The table below lists the defect formation energy, maximum shift of a host atom, outward shift of the neighbours and maximum gap near the Fermi level of 13 point defects in crystals that contain tin, all calculated with r2SCAN+rVV10 in the unnamed plane-wave code.

```
crystal      crystal structure                                                                  defect  defect formation energy (eV)  max. shift of a host atom (Å)  mean outward shift of neighbours (Å)  max. gap near the Fermi level (eV)
CdSn5S6                     Pm                              Sn vacancy (site 4 of 5), cell of 23 atoms                         1.466                           0.53                                   0.2                                0.47
GeSnTeSe                    Pm                             Se vacancy (next to 3 Ge), cell of 31 atoms                         2.328                           0.86                                  −0.1                                0.49
MgSn2Pb2Se5               Imm2                              Sn vacancy (site 2 of 2), cell of 29 atoms                         0.861                           0.24                                   0.1                                0.44
Sn2SeS                  Pmn2_1                                      S-on-Se antisite, cell of 32 atoms                        −0.204                           0.09                                  −0.1                                0.95
Ge3SnSe2S2                  Pm                       Ge-on-Se antisite (site 1 of 3), cell of 32 atoms                         2.440                           0.25                                   0.0                                0.65
SiGe2Sn                  P-4m2                                     Sn-on-Ge antisite, cell of 32 atoms                         0.295                           0.14                                   0.1                                0.22
GeSnSeS                     Pm              S-on-Se antisite (next to 2 Ge and 1 Sn), cell of 32 atoms                        −0.185                           0.09                                  −0.1                                0.86
SnS2                 CdI2 type  Sn vacancy, +1.6% biaxial strain in the (0001) plane, cell of 26 atoms                         4.858                           0.82                                   0.0                                0.81
PtSn2Se3S3                  Cm                              Se vacancy (site 1 of 3), cell of 35 atoms                         1.931                           0.37                                   0.1                                0.64
BaSnP2O8                  C2/m                               O vacancy (site 2 of 3), cell of 35 atoms                         4.274                           0.30                                  −0.2                                4.17
Ge4SnTe4Se                 R3m                       Sn-on-Ge antisite (site 2 of 4), cell of 30 atoms                        −0.371                           0.12                                   0.1                                0.62
HfSn2SeS5                 P3m1                       Hf-on-Sn antisite (next to 6 S), cell of 36 atoms                        −3.274                           0.01                                   0.0                                0.56
Ge2Sn2Se3S                  Pm                              Se vacancy (site 4 of 6), cell of 31 atoms                         2.383                           0.42                                  −0.4                                0.73
```

The maximum gap near the Fermi level spans from 0.22 eV for the Sn-on-Ge antisite in SiGe2Sn up to 4.17 eV for the O vacancy in BaSnP2O8. Where the maximum gap near the Fermi level is larger, the outward shift of the neighbours is mostly smaller. For the S-on-Se antisite in Sn2SeS and the Se vacancy in Ge2Sn2Se3S the tendency does not hold. With 0.95 eV, the maximum gap near the Fermi level of the S-on-Se antisite in Sn2SeS is larger than the 0.73 eV of the Se vacancy in Ge2Sn2Se3S, yet its outward shift of the neighbours, −0.1 Å, is larger than −0.4 Å.

Energies of the defects are given for atoms exchanged with the pure elements, and the defects themselves are neutral.